Computed electron affinity, ionisation energy and minimum direct gap of films with (11-20) faces that contain sulfur

For 6 films with (11-20) faces that contain sulfur, we calculated the electron affinity, ionisation energy and minimum direct gap with HSE06@PBE, using GPAW. The results are given below. The crystal structures had been relaxed with PBEsol before these calculations.

```
crystal         crystal structure   film  electron affinity (eV)  ionisation energy (eV)  minimum direct gap (eV)
Ge2TeS(11-20)                 R3m  4.0 Å                    3.73                     5.2                    1.547
InTlS2(11-20)                R-3m  5.8 Å                    3.71                     5.3                    1.603
GeSnSeS(11-20)                R3m  8.0 Å                    3.70                     4.9                    1.302
Cd2SeS(11-20)                P3m1  4.2 Å                    3.50                     6.6                    3.123
NaInS2(11-20)                R-3m  5.7 Å                    3.20                     5.6                    2.451
CaMgS2(11-20)                R-3m  5.7 Å                    2.46                     5.0                    2.505
```

The largest minimum direct gap in the set belongs to Cd2SeS(11-20), at 3.123 eV, while GeSnSeS(11-20) has the smallest minimum direct gap, at 1.302 eV. Crystals with a larger minimum direct gap tend to have a higher ionisation energy as well. The trend does not hold for CaMgS2(11-20) and InTlS2(11-20). Although the minimum direct gap of CaMgS2(11-20) is larger (2.505 eV compared with 1.603 eV), its ionisation energy is lower, at 5.0 eV against 5.3 eV.